### Mean nearest-neighbour distance, maximum atomic spin moment and density of states near the Fermi level in a set of films with (100) faces that contain nickel

Calculations with PBEsol, performed in VASP, provide the mean nearest-neighbour distance, maximum atomic spin moment and density of states near the Fermi level of the 11 films with (100) faces that contain nickel tabulated below.

```
crystal,crystal structure,film,mean nearest-neighbour distance (Å),max. spin moment of an atom (μB),DOS within 0.2 eV of the Fermi level (states/eV per atom)
MnFeNi3(100),–,"7 Å, Mn at the surface",2.411,3.574,0.930
ZrCoNiSi2(100),I-4m2,5.6 Å,2.318,0.246,0.965
Fe2Ni5(100),C2/m,15.0 Å,2.420,2.722,1.115
CoNi2Cu2Rh(100),–,"12 Å, Rh at the surface",2.426,1.671,1.123
Fe5Ni2(100),C2/m,8.2 Å,2.390,2.600,1.129
Fe2Ni3(100),C2/m,3.6 Å,2.393,2.852,1.181
FeCoNi(100),I4mm,3.7 Å,2.320,2.804,1.215
CoNi2(100),C2/m,12.0 Å,2.418,1.787,1.366
Ni3AuPd2(100),–,"13 Å, Au at the surface",2.509,0.792,1.450
FeNi4(100),C2/m,3.6 Å,2.359,2.823,1.600
Ni4Pt(100),C2/m,7.2 Å,2.410,0.741,1.727
```

Among the entries, Ni3AuPd2(100) has the largest mean nearest-neighbour distance, at 2.509 Å, and ZrCoNiSi2(100) has the smallest mean nearest-neighbour distance, at 2.318 Å. No clear relation between maximum atomic spin moment and mean nearest-neighbour distance can be seen in this table.